## Results for crystals of space group P4/m: volume per atom and formation energy

For 8 crystals of space group P4/m, we calculated the volume per atom and formation energy with PBE, using VASP 6.6.1. The results are collected in the table below.

```
crystal        volume per atom (Å³)  formation energy (eV/atom)
Ho7In13Ni4                    23.18                      −0.387
Sr2HfSnO6                     13.86                      −2.811
Sr2TiSnO6                     13.01                      −2.670
MgZr11Si8                     18.68                      −0.846
Ba4Ca3Mg13Ni4                 28.38                      −0.018
V5CrAs4                       14.80                      −0.412
Ho7InCo4Ge12                  18.72                      −0.676
Sr2ZrSnO6                     14.02                      −2.766
```

As a rule, though not a strict one, the volume per atom increases along with the formation energy. The trend does not hold for Sr2TiSnO6 and Sr2HfSnO6. Although the formation energy of Sr2TiSnO6 is higher (−2.670 eV/atom versus −2.811 eV/atom), its volume per atom (13.01 Å³) is smaller than that of Sr2HfSnO6 (13.86 Å³). Splitting the table, we find a mean formation energy of −2.749 eV/atom for the 3 crystals that contain oxygen and of −0.468 eV/atom for all others. The formation energy ranges from −2.811 eV/atom for Sr2HfSnO6 to −0.018 eV/atom for Ba4Ca3Mg13Ni4.